Listed below are the volume per atom, formation energy and effective electron mass of 11 crystals of four elements. All values were obtained from LDA calculations in CP2K 2026.2.

```
crystal,structure,volume per atom (Å³),formation energy (eV/atom),electron mass (mₑ)
Ga5SbAs2P2,Imm2,22.2,-0.30,0.05
MgZnCd2Te4,Cm,31.8,-0.48,0.09
Y2ScInN4,Pmmm,12.9,-1.63,0.20
FeSiGeO6,P2,15.6,-1.89,2.08
Mg4Te2SeS,Aem2,28.2,-1.04,0.17
Zn6Te3SeS2,P-4m2,23.4,-0.59,0.11
GaAg2BSe4,I-4,21.0,-0.23,0.09
Mg2ZnCdS4,I-42m,21.9,-1.11,0.19
ZrSi3Ge2N8,Pm,11.8,-1.10,0.85
Mg4TeSeS2,P3m1,25.7,-1.18,0.21
AlGaIn2O6,R3,10.7,-2.22,0.23
```

A larger effective electron mass is mostly accompanied by a lower formation energy in this table. An exception is ZrSi3Ge2N8: its effective electron mass is larger than that of Y2ScInN4 (0.85 mₑ against 0.20 mₑ), yet its formation energy is higher (-1.10 eV/atom against -1.63 eV/atom). FeSiGeO6 has the largest effective electron mass of all entries, 2.08 mₑ, while Ga5SbAs2P2 has the smallest effective electron mass, 0.05 mₑ.